# Surface energy, work function, mean nearest-neighbour distance and density of states near the Fermi level of films with (10-10) faces that contain carbon

For 17 films with (10-10) faces that contain carbon, the table gives the surface energy, work function, mean nearest-neighbour distance and density of states near the Fermi level as calculated with PBEsol in Quantum ESPRESSO.

| crystal | crystal structure | film | surface energy (J/m²) | work function (eV) | mean nearest-neighbour distance (Å) | DOS within 0.2 eV of the Fermi level (states/eV per atom) |
|---|---|---|---|---|---|---|
| V2C(10-10) | CdI2 type | 9.9 Å | 3.6 | 3.3 | 1.98 | 0.8 |
| TiTaC2(10-10) | R-3m | 4.5 Å | 4.5 | 4.4 | 2.03 | 0.7 |
| Ti2CO(10-10) | R-3m | 4.3 Å | 3.2 | 4.1 | 1.98 | 0.7 |
| Nb2C(10-10) | CdI2 type | 13.5 Å | 3.4 | 3.3 | 2.15 | 0.6 |
| Ti2CN(10-10) | R-3m | 5.2 Å | 3.9 | 4.0 | 1.94 | 0.6 |
| HfTa2C3(10-10) | P-3m1 | 5.5 Å | 4.1 | 4.6 | 2.03 | 0.6 |
| TiMoC2(10-10) | R-3m | 5.3 Å | 3.5 | 4.2 | 1.98 | 0.5 |
| NbC(10-10) | NiAs type | 10.7 Å | 2.9 | 3.6 | 2.18 | 0.5 |
| Nb2CN(10-10) | R-3m | 5.4 Å | 2.9 | 4.3 | 2.02 | 0.5 |
| CsC8(10-10) | P6/mmm | 17.2 Å | 2.6 | 2.9 | 1.62 | 0.4 |
| Zr2CN(10-10) | R-3m | 3.8 Å | 2.8 | 2.6 | 2.13 | 0.4 |
| TiNbC2(10-10) | R-3m | 3.6 Å | 3.1 | 3.7 | 2.05 | 0.4 |
| Zr2TaC3(10-10) | P-3m1 | 5.6 Å | 3.6 | 3.6 | 2.11 | 0.4 |
| ZrTaC2(10-10) | R-3m | 3.7 Å | 3.1 | 3.2 | 2.12 | 0.4 |
| ZrTa2C3(10-10) | P-3m1 | 8.3 Å | 3.9 | 4.5 | 2.09 | 0.3 |
| HfTaC2(10-10) | R-3m | 3.7 Å | 3.3 | 3.3 | 2.12 | 0.3 |
| LiC6(10-10) | P6/mmm | 3.7 Å | 3.9 | 6.2 | 1.47 | 0.2 |

At the top of the range for surface energy stands TiTaC2(10-10) with 4.5 J/m². At the bottom stands CsC8(10-10) with 2.6 J/m². The table shows a tendency for work function and surface energy to rise together. The tendency does not hold for Nb2CN(10-10) and V2C(10-10). With 4.3 eV against 3.3 eV, Nb2CN(10-10) has the larger work function, yet its surface energy (2.9 J/m²) is lower than that of V2C(10-10) (3.6 J/m²). The 6 crystals that contain tantalum have a mean surface energy of 3.8 J/m², the others one of 3.3 J/m².